This table covers 7 nitrogen vacancies. The columns give density of states near the Fermi level and maximum shift of a host atom, calculated with PBEsol using VASP 6.6.1.

```json
[
  {"crystal": "Ba6NaLiN2", "crystal structure": "P-6m2", "defect": "N vacancy, cell of 29 atoms", "DOS within 0.4 eV of the Fermi level (states/eV per atom)": 0.935, "max. shift of a host atom (Å)": 0.21},
  {"crystal": "Ta4CN", "crystal structure": "P-3m1", "defect": "N vacancy, cell of 23 atoms", "DOS within 0.4 eV of the Fermi level (states/eV per atom)": 0.520, "max. shift of a host atom (Å)": 0.02},
  {"crystal": "Ta2N", "crystal structure": "P-31m", "defect": "N vacancy (site 1 of 2), cell of 26 atoms", "DOS within 0.4 eV of the Fermi level (states/eV per atom)": 0.466, "max. shift of a host atom (Å)": 0.02},
  {"crystal": "Nb3MoN4", "crystal structure": "P-6m2", "defect": "N vacancy (next to 6 Nb), cell of 31 atoms", "DOS within 0.4 eV of the Fermi level (states/eV per atom)": 0.429, "max. shift of a host atom (Å)": 0.04},
  {"crystal": "ZrHfTiN3", "crystal structure": "P3m1", "defect": "N vacancy (next to 3 Ti and 3 Zr), cell of 23 atoms", "DOS within 0.4 eV of the Fermi level (states/eV per atom)": 0.379, "max. shift of a host atom (Å)": 0.10},
  {"crystal": "TaNbN2", "crystal structure": "P-3m1", "defect": "N vacancy, cell of 35 atoms", "DOS within 0.4 eV of the Fermi level (states/eV per atom)": 0.371, "max. shift of a host atom (Å)": 0.05},
  {"crystal": "TaN", "crystal structure": "NiAs type", "defect": "N vacancy, cell of 35 atoms", "DOS within 0.4 eV of the Fermi level (states/eV per atom)": 0.344, "max. shift of a host atom (Å)": 0.03}
]
```

Of all entries, the N vacancy in Ba6NaLiN2 has the highest density of states near the Fermi level (0.935 states/eV per atom). The N vacancy in TaN has the lowest (0.344 states/eV per atom). No clear pattern links the maximum shift of a host atom to the density of states near the Fermi level in this set.